**Table: density of states near the Fermi level, surface energy, mean nearest-neighbour distance and work function for films with (100) faces that contain silicon**

For 7 films with (100) faces that contain silicon we calculated the density of states near the Fermi level, surface energy, mean nearest-neighbour distance and work function with PBE in VASP 6.6.1, and the results are in the table below.

```
crystal         crystal structure    film  DOS within 0.2 eV of the Fermi level (states/eV per atom)  surface energy (J/m²)  mean nearest-neighbour distance (Å)  work function (eV)
CoNi4Si10(100)               C2/m  11.0 Å                                                       0.31                    1.4                               2.3087                4.78
TiIrSi2(100)               Pmn2_1   7.9 Å                                                       0.59                    1.3                               2.4500                4.68
CoNiSi2(100)                 P2_1  13.4 Å                                                       0.36                    1.8                               2.2850                4.93
SrSi(100)                    Cmcm   9.6 Å                                                       0.63                    0.9                               2.8434                3.23
ZrTiSi2(100)               Pmn2_1   5.6 Å                                                       0.54                    1.8                               2.5029                3.87
NiPtSi2(100)               Pmn2_1   7.0 Å                                                       0.44                    1.6                               2.3222                4.84
NiPdSi2(100)                 P2_1   4.5 Å                                                       0.44                    0.8                               2.4037                4.73
```

On the whole, the mean nearest-neighbour distance and the density of states near the Fermi level go up together: a larger mean nearest-neighbour distance tends to come with a higher density of states near the Fermi level. CoNi4Si10(100) and CoNiSi2(100) do not follow this. The mean nearest-neighbour distance of CoNi4Si10(100) is larger (2.3087 Å versus 2.2850 Å), but its density of states near the Fermi level of 0.31 states/eV per atom is lower than the 0.36 states/eV per atom of CoNiSi2(100). CoNi4Si10(100) and NiPtSi2(100) have nearly the same mean nearest-neighbour distance (2.3087 Å and 2.3222 Å), but clearly different densities of states near the Fermi level (0.31 states/eV per atom and 0.44 states/eV per atom). Of all crystals in the table, SrSi(100) has the highest density of states near the Fermi level (0.63 states/eV per atom) and CoNi4Si10(100) the lowest density of states near the Fermi level (0.31 states/eV per atom). The mean density of states near the Fermi level is 0.39 states/eV per atom for the 4 crystals that contain nickel and 0.59 states/eV per atom for all other crystals in the table.